# Table of outward shift of the neighbours and defect formation energy for point defects in crystals that contain indium

I calculated the outward shift of the neighbours and defect formation energy of 15 point defects in crystals that contain indium with PBEsol, using VASP, and put the results in the table below.

```
crystal     crystal structure                                                                         defect  mean outward shift of neighbours (Å)  defect formation energy (eV)
ScInN2                   Pmm2                                     Sc vacancy (site 1 of 3), cell of 23 atoms                                  0.16                           9.1
Ga5In3N8                 P3m1                                     Ga vacancy (site 1 of 5), cell of 47 atoms                                  0.32                           7.0
AlGa2In3P6                 Pm                                     In vacancy (site 3 of 3), cell of 23 atoms                                 -0.29                           4.1
AlInAs2                Pmn2_1                                                   Al vacancy, cell of 31 atoms                                 -0.24                           3.8
GaIn2Sb3                 P3m1                                    Sb vacancy (next to 4 In), cell of 23 atoms                                 -0.33                           2.0
AlGaInAs3                P3m1                                            As-on-In antisite, cell of 24 atoms                                  0.01                           1.4
In3Au2Sn                  R3m                                     In vacancy (site 3 of 3), cell of 23 atoms                                  0.04                           0.9
InAgSe2                 I-42d                                            In-on-Ag antisite, cell of 32 atoms                                  0.07                           0.7
InAg3              Cu3Au type                                                   Ag vacancy, cell of 31 atoms                                 -0.04                           0.6
AlInSbAs                 P3m1                             Sb-on-As antisite (next to 4 In), cell of 36 atoms                                  0.13                           0.4
In4Sb2AsP                P3m1  Sb-on-P antisite, −0.75% biaxial strain in the (0001) plane, cell of 32 atoms                                  0.18                           0.2
Al2InSb3                I-4m2                                            In-on-Al antisite, cell of 30 atoms                                  0.12                           0.1
In2AsP                   P3m1                                             As-on-P antisite, cell of 36 atoms                                  0.06                           0.0
AlGaIn2Sb4              P-4m2                                            Ga-on-In antisite, cell of 32 atoms                                 -0.13                          -0.1
YScInN3                  P3m1                                             Sc-on-Y antisite, cell of 24 atoms                                 -0.06                          -0.2
```

As far as I can tell, the defect formation energy doesn't follow the outward shift of the neighbours here, in either direction. Taking only the 3 crystals that contain nitrogen, the average defect formation energy is 5.3 eV. The remaining crystals average 1.2 eV.

All defects here are neutral, with energies given for atoms exchanged with the pure elements.